# Energy above the bulk, density of states near the Fermi level and mean nearest-neighbour distance: results for sheets that contain lead

The table below lists energy above the bulk, density of states near the Fermi level and mean nearest-neighbour distance for 9 sheets that contain lead, calculated with rev-vdW-DF2 in VASP.

| crystal | form | energy above the bulk (J/m²) | DOS within 0.2 eV of the Fermi level (states/eV per atom) | mean nearest-neighbour distance (Å) |
|---|---|---|---|---|
| CuPbO2 | single layer | 0.48 | 0.239 | 2.0487 |
| SiSnPbC | single layer | 0.32 | 0.247 | 2.2074 |
| SnPbNF | 3 layers | 0.72 | 0.276 | 2.2750 |
| GePbTeC | 3 layers | 0.53 | 0.246 | 2.2937 |
| Pb3SeC | 2 layers | 0.48 | 0.423 | 2.6668 |
| SnPbSe3 | single layer | 0.40 | 0.370 | 2.7922 |
| SnPbTeSe2 | 2 layers | 0.44 | 0.384 | 2.8583 |
| TiPbTe3 | single layer | 0.39 | 0.556 | 2.8768 |
| GeSnPbTe4 | 2 layers | 0.46 | 0.584 | 2.9845 |

Values of density of states near the Fermi level range from 0.239 states/eV per atom for CuPbO2 to 0.584 states/eV per atom for GeSnPbTe4. In most pairs of crystals, the one with the higher density of states near the Fermi level also has the larger mean nearest-neighbour distance. SiSnPbC and GePbTeC do not fit this pattern. Density of states near the Fermi level is higher for SiSnPbC (0.247 states/eV per atom against 0.246 states/eV per atom), while its mean nearest-neighbour distance is smaller (2.2074 Å against 2.2937 Å). The 4 crystals that contain tellurium have a mean density of states near the Fermi level of 0.443 states/eV per atom. The others average 0.311 states/eV per atom.